# Results for crystals that contain silver: formation energy and refractive index

Using VASP 6.6.1 with PBE, I calculated the formation energy and refractive index of 15 crystals that contain silver, and these are the values.

| crystal | formation energy (eV/atom) | long-wavelength refractive index |
|---|---|---|
| AgBiO2 (R-3m) | −0.61 | 2.54 |
| AlAgS2 (I-42d) | −0.76 | 2.41 |
| AlAgO2 (R-3m) | −1.98 | 2.41 |
| Cs2AgBiCl6 (Fm-3m) | −1.38 | 2.00 |
| AgCl (CsCl type) | −0.30 | 2.40 |
| LiAgCl2 (Pmn2_1) | −1.17 | 1.75 |
| K2GaAgF6 (Fm-3m) | −2.42 | 1.53 |
| KAgSnF6 (F-43m) | −2.27 | 1.52 |
| YAgO2 (P6_3/mmc) | −2.32 | 2.22 |
| K3Cr2AgO8 (P-3m1) | −1.81 | 1.89 |
| LiAgF2 (I-42d) | −1.94 | 1.67 |
| Ca2InAgO4 (P4/mmm) | −1.68 | 2.12 |
| Sr2InAgO4 (P4/mmm) | −1.79 | 2.12 |
| K2AgP (Cmcm) | −0.36 | 2.54 |
| MgAgF3 (cubic perovskite) | −2.50 | 1.65 |

Crystals with a higher formation energy mostly have a higher refractive index as well. This does not hold for LiAgCl2 and AlAgO2. With −1.17 eV/atom against −1.98 eV/atom, LiAgCl2 has the higher formation energy, yet its refractive index is lower: 1.75 against 2.41. Taking the 4 crystals that contain fluorine separately, I get a mean refractive index of 1.59. The other crystals average 2.22.